For 8 point defects in crystals that contain silicon, the maximum gap near the Fermi level and maximum atomic spin moment given in the table were obtained from HSE06@PBE calculations performed with GPAW 26.7.0. The geometries were taken from earlier relaxations performed with r2SCAN.

| crystal | crystal structure | defect | max. gap near the Fermi level (eV) | max. spin moment of an atom (μB) |
|---|---|---|---|---|
| SiC | Cm | Sb-doped, cell of 32 atoms | 1.280 | 0.1 |
| SiO2 | C2 | 4.17% N | 3.742 | 0.3 |
| Si2N2O | Cmc2_1 | Si vacancy, cell of 29 atoms | 4.139 | 0.4 |
| Al2SiO5 | P-1 | Si vacancy (site 1 of 2), cell of 31 atoms | 3.864 | 0.5 |
| Cs2SiF6 | Fm-3m | Sb-doped, cell of 36 atoms | 4.512 | 0.3 |
| ZrSi5N8 | I-4 | N vacancy (next to 3 Si), cell of 27 atoms | 1.405 | 0.2 |
| Si5GeN8 | I-4 | Bi-doped, cell of 56 atoms | 2.165 | 0.1 |
| Si2GeSnO8 | P1 | Al-doped, cell of 24 atoms | 3.976 | 0.2 |

The largest maximum gap near the Fermi level in the table is found for Sb-doped Cs2SiF6, at 4.512 eV, and the smallest for Sb-doped SiC, at 1.280 eV. Across the table, the maximum atomic spin moment generally follows the maximum gap near the Fermi level: where the maximum gap near the Fermi level is larger, the maximum atomic spin moment is usually larger too.

Not all pairs follow the trend. For Sb-doped Cs2SiF6, the maximum gap near the Fermi level is larger than for the Si vacancy in Al2SiO5 (4.512 eV against 3.864 eV), while the maximum atomic spin moment of Sb-doped Cs2SiF6 (0.3 μB) is smaller than that of the Si vacancy in Al2SiO5 (0.5 μB). For the 4 crystals that contain oxygen, the mean maximum gap near the Fermi level amounts to 3.930 eV, whereas the other crystals have a mean of 2.341 eV.